For 8 crystals of space group P1, the table gives the band gap and volume per atom as PBE calculations in VASP 6.6.1 yield them.

```
crystal         band gap (eV)  volume per atom (Å³)
ScAl5WO12                 3.0                 9.774
Li2Al2SiGe3O12            3.6                10.789
Li2Ga2SiGe3O12            3.1                11.308
Mg3Si2Ge2SnN8             1.8                12.166
Li2In2SiGe3O12            2.7                12.394
Ni2PtRuSi2Ge2             0.0                14.167
Al3Ga2InSb6               0.4                31.076
AlGaIn2Sb4                0.0                33.209
```

ScAl5WO12 has the smallest volume per atom of the set and AlGaIn2Sb4 the largest, with 9.774 Å³ and 33.209 Å³. On the whole, the volume per atom falls as the band gap rises: where the band gap is larger, the volume per atom is mostly smaller. Li2Al2SiGe3O12 and ScAl5WO12 run against this trend: Li2Al2SiGe3O12 has the larger band gap (3.6 eV against 3.0 eV), yet its volume per atom is larger, 10.789 Å³ against 9.774 Å³.